## Overview of the substitution energy, change in volume per atom and distance to the site's neighbours of point defects in crystals that contain calcium

I computed the substitution energy, change in volume per atom and distance to the site's neighbours of 14 point defects in crystals that contain calcium at the SevenNet-0 level with SevenNet, and the table below summarizes the values.

```
crystal     crystal structure                      defect  substitution energy (eV)  change in volume (%)  mean distance to neighbours (Å)
SrCa4O5                  C2/m   P-doped, cell of 30 atoms                     6.524                  5.45                             2.70
Ca3PbF8                 Pm-3m   S-doped, cell of 24 atoms                     5.589                  5.69                             2.85
Ca3SnO                  Pm-3m   P-doped, cell of 35 atoms                     4.738                  5.31                             2.66
CaTiSiO5                 C2/c  Na-doped, cell of 32 atoms                     4.174                  0.90                             2.54
Ca3PbO                  Pm-3m   N-doped, cell of 35 atoms                     3.611                  0.88                             2.43
CaNiH3       cubic perovskite  Pb-doped, cell of 40 atoms                     3.418                 -0.18                             2.64
Ca2ZnP2                I4/mmm  Na-doped, cell of 25 atoms                     2.054                  0.72                             3.02
CaMg3H8                  Immm  Au-doped, cell of 24 atoms                     1.573                 -0.56                             1.71
Sr2Ca2SiGe             Pmn2_1   Y-doped, cell of 24 atoms                    -0.195                 -0.45                             2.99
CaCuP                P6_3/mmc   S-doped, cell of 24 atoms                    -0.562                 -0.20                             2.37
Ca4SiGe                P4/mmm  Bi-doped, cell of 24 atoms                    -0.651                  2.14                             3.29
Ca6Pb2SeN               Fm-3m  Cl-doped, cell of 40 atoms                    -0.961                 -1.23                             2.79
CaBe2Ge2               P4/nmm  Ni-doped, cell of 30 atoms                    -0.981                 -0.20                             2.37
CaCdC2O6                  R-3   B-doped, cell of 40 atoms                    -1.224                  0.57                             1.38
```

Crystals with a higher substitution energy tend to have a larger change in volume per atom as well, although the trend is not without exceptions. The tendency does not hold for Pb-doped CaNiH3 and Bi-doped Ca4SiGe. The substitution energy of Pb-doped CaNiH3 is higher (3.418 eV, against -0.651 eV for Bi-doped Ca4SiGe). Its change in volume per atom is smaller (-0.18 %, against 2.14 %). Likewise, Au-doped CaMg3H8 does not follow the trend when compared with B-doped CaCdC2O6. With a substitution energy of 1.573 eV, Au-doped CaMg3H8 exceeds the -1.224 eV of B-doped CaCdC2O6, while its change in volume per atom (-0.56 %) is smaller than the 0.57 % found for B-doped CaCdC2O6. I obtain the largest change in volume per atom for S-doped Ca3PbF8, with 5.69 %, and the smallest for Cl-doped Ca6Pb2SeN, with -1.23 %. Defect energies refer to neutral defects, with atoms exchanged with the pure elements.